Table of mean nearest-neighbour distance, formation energy and band gap for crystals that contain nitrogen

The table below lists mean nearest-neighbour distance, formation energy and band gap for 7 crystals that contain nitrogen, calculated with rVV10 in VASP 6.6.1.

| crystal | mean nearest-neighbour distance (Å) | formation energy (eV/atom) | band gap (eV) |
|---|---|---|---|
| HfTa2NbN4 (Pmm2) | 2.253 | -1.24 | 0.0 |
| TaNb2CN2 (P-6m2) | 2.247 | -0.88 | 0.0 |
| ZrGeN2 (R-3m) | 2.320 | -0.68 | 0.2 |
| GaB2N3 (R32) | 1.546 | -0.51 | 0.4 |
| AlB2AsN2 (Cm) | 1.619 | -0.44 | 1.1 |
| TeH4CN2 (P2_1/c) | 1.201 | -0.09 | 2.8 |
| Ga2PN (P-6m2) | 2.128 | 0.33 | 0.0 |

In most pairs of crystals, the one with the larger band gap has the smaller mean nearest-neighbour distance. An exception: ZrGeN2 has a band gap of 0.2 eV against 0.0 eV for TaNb2CN2, so the larger value, but a mean nearest-neighbour distance of 2.320 Å against 2.247 Å, which is larger. The largest mean nearest-neighbour distance in the table belongs to ZrGeN2 at 2.320 Å, the smallest to TeH4CN2 at 1.201 Å.